## Crystals that contain copper: net spin moment per atom, density of states near the Fermi level and degree of spin polarisation near the Fermi level

Calculations with LDA (VWN), run in FLEUR, provide the net spin moment per atom, density of states near the Fermi level and degree of spin polarisation near the Fermi level of the 10 crystals that contain copper in the table below. We use crystal structures that PBEsol relaxed beforehand. Unlike the other columns, the mean atomic mass comes from the formula alone, not from the calculations.

| crystal | structure | net moment per atom (μB) | DOS within 0.2 eV of the Fermi level (states/eV per atom) | degree of spin polarisation (%) | mean atomic mass (u) |
|---|---|---|---|---|---|
| CuRh2 | I4/mcm | 0.2 | 2.11 | 6.5 | 89.79 |
| CoCu5AgPt | Pmm2 | 0.2 | 0.82 | 59.2 | 84.95 |
| LaMnCu2 | P4/mmm | 1.0 | 0.74 | 21.8 | 80.23 |
| CoCuPd | P-3m1 | 0.6 | 0.95 | 61.6 | 76.30 |
| Ni3Cu4 | I4/mmm | 0.1 | 0.91 | 37.9 | 61.47 |
| Co2Cu | I4/mcm | 1.1 | 1.15 | 71.0 | 60.47 |
| CoNi2Cu | F-43m | 0.6 | 1.15 | 68.8 | 59.97 |
| FeCu | P4/mmm | 1.2 | 1.03 | 56.3 | 59.70 |
| Co5Ni2Cu | P3m1 | 1.1 | 0.97 | 64.8 | 59.45 |
| Pr2CuO4 | I4/mmm | 0.5 | 2.57 | 97.4 | 58.48 |

When we move to crystals whose degree of spin polarisation near the Fermi level is higher, the mean atomic mass mostly becomes lower. The tendency does not hold for CoCu5AgPt and Ni3Cu4. Although CoCu5AgPt has a higher degree of spin polarisation near the Fermi level (59.2 % against 37.9 %), its mean atomic mass is higher than that of Ni3Cu4 (84.95 u against 61.47 u). Of all entries, Pr2CuO4 has the highest degree of spin polarisation near the Fermi level, at 97.4 %, and CuRh2 the lowest degree of spin polarisation near the Fermi level, at 6.5 %.